A table of change in volume per atom and maximum gap near the Fermi level for point defects in crystals that contain gallium

The table below lists the change in volume per atom and maximum gap near the Fermi level of 10 point defects in crystals that contain gallium, all calculated with r2SCAN in VASP 6.6.1.

| crystal | crystal structure | defect | change in volume (%) | max. gap near the Fermi level (eV) |
|---|---|---|---|---|
| AlGa2InSb4 | Pmm2 | 25% Ge | -5.24 | 0.41 |
| Al4Ga2Sb3As3 | Cm | 16.7% Se | -1.21 | 0.75 |
| AlGaIn2As4 | P-42m | Si-doped, cell of 32 atoms | -1.11 | 0.70 |
| Ga3In3As5P | Pmm2 | Si-doped, cell of 24 atoms | -1.10 | 0.23 |
| Al2GaIn3N6 | P3m1 | Sc-doped, cell of 36 atoms | -0.56 | 0.78 |
| AlGa4InP6 | R3 | Si-doped, cell of 24 atoms | -0.55 | 1.59 |
| Al2GaAs3 | P3m1 | Si-doped, cell of 24 atoms | -0.08 | 1.37 |
| GaAl3N4 | Pm | Si-doped, cell of 32 atoms | 0.30 | 4.00 |
| GaIn3P4 | Amm2 | 6.25% Se | 1.76 | 0.83 |
| Al2Ga4As3P3 | Pm | Se-doped, cell of 24 atoms | 1.81 | 1.29 |

In general, the maximum gap near the Fermi level and the change in volume per atom go up together, although not in every case. Si-doped AlGa4InP6 and GaIn3P4 with 6.25% Se depart from this pattern. The maximum gap near the Fermi level is larger for Si-doped AlGa4InP6 (1.59 eV) than for GaIn3P4 with 6.25% Se (0.83 eV), yet the change in volume per atom of Si-doped AlGa4InP6, at -0.55 %, is smaller than the 1.76 % found for GaIn3P4 with 6.25% Se. We split the table into the 4 crystals that contain phosphorus and the others. The mean change in volume per atom is 0.48 % for the first group and -1.32 % for the second.